## Computed minimum direct gaps of some crystals that contain gallium

Calculations with optB88-vdW in CP2K give the minimum direct gaps of the 12 crystals that contain gallium collected in the table. The geometries were not relaxed with the method used here but beforehand with r2SCAN. The mean atomic mass is not a result of the calculations. It follows directly from the chemical formula.

| crystal | structure | mean atomic mass (u) | minimum direct gap (eV) |
|---|---|---|---|
| AlGa2SbAs2 | I-4m2 | 73 | 0.25 |
| Sc2GaN3 | I4/mmm | 34 | 0.56 |
| Al2GaIn5Te8 | C2 | 107 | 0.80 |
| ScGaIn4N6 | Cm | 55 | 0.90 |
| Ga3InP4 | I-42m | 56 | 1.22 |
| AlGa2N3 | Immm | 35 | 1.32 |
| GaN | P4_2/mnm | 42 | 1.89 |
| GaCuO2 | R-3m | 41 | 1.90 |
| GaN | rock salt | 42 | 2.80 |
| GaB4N5 | R3m | 18 | 3.03 |
| Al2GaInO6 | R3 | 33 | 3.45 |
| ScGaSiGeO7 | P1 | 30 | 4.00 |

No crystal in the table exceeds ScGaSiGeO7 in minimum direct gap, which reaches 4.00 eV there, and none falls below AlGa2SbAs2, at 0.25 eV. By and large, the mean atomic mass falls as the minimum direct gap rises in this table, so that a larger minimum direct gap usually means a lower mean atomic mass. Compare GaN (P4_2/mnm) with Sc2GaN3. The minimum direct gap of GaN (P4_2/mnm) is 1.89 eV, that of Sc2GaN3 0.56 eV, and yet the mean atomic mass of GaN (P4_2/mnm) (42 u) is higher than that of Sc2GaN3 (34 u). Dividing the table into the 3 crystals that contain oxygen and those that do not gives mean minimum direct gap values of 3.12 eV and 1.42 eV respectively.